### The quasiparticle mass enhancement and maximum lasting d-shell moment of selected crystals with the fluorite structure, as calculated

For 6 crystals with the fluorite structure, we report the quasiparticle mass enhancement and maximum lasting d-shell moment as obtained from calculations with PBEsol+DMFT, run in w2dynamics. The calculations start from crystal structures that had previously been relaxed with r2SCAN. DMFT describes the paramagnet at 600 K.

| crystal | mass enhancement | max. lasting moment of a d shell (μB) |
|---|---|---|
| FeSi2 | 1.3 | 0.3 |
| AuPd2 | 1.2 | 0.1 |
| CoGe2 | 1.2 | 0.1 |
| NiGe2 | 1.1 | 0.0 |
| PdSn2 | 1.0 | 0.0 |
| RhSn2 | 1.0 | 0.0 |

Looking at the quasiparticle mass enhancement and the maximum lasting d-shell moment side by side, the two tend to increase together: a larger quasiparticle mass enhancement mostly comes with a larger maximum lasting d-shell moment.